The following table summarizes calculated shear modulus, Grüneisen parameter, bulk modulus and Poisson's ratio for 6 crystals that contain carbon. The calculations employed PET-OMAD-S as implemented in UPET.

| crystal | structure | shear modulus (GPa) | Grüneisen parameter at 300 K | bulk modulus (GPa) | Poisson's ratio |
|---|---|---|---|---|---|
| Cs2PtC2 | P-3m1 | 14.58 | 1.669 | 37.98 | 0.330 |
| SiGe2C | P-4m2 | 65.56 | 0.824 | 110.47 | 0.252 |
| Zr2CN | P4/mmm | 152.55 | 1.639 | 231.05 | 0.229 |
| Y3AlC | Pm-3m | 67.20 | 1.436 | 79.33 | 0.170 |
| TiTa2C3 | Immm | 165.45 | 1.827 | 280.10 | 0.253 |
| ZrTi3C4 | Pm-3m | 142.78 | 1.262 | 228.42 | 0.241 |

Crystals with a higher bulk modulus tend to have a higher shear modulus. This tendency is not without exceptions. Although SiGe2C has the higher bulk modulus (110.47 GPa against 79.33 GPa for Y3AlC), its shear modulus of 65.56 GPa is lower than that of Y3AlC, 67.20 GPa.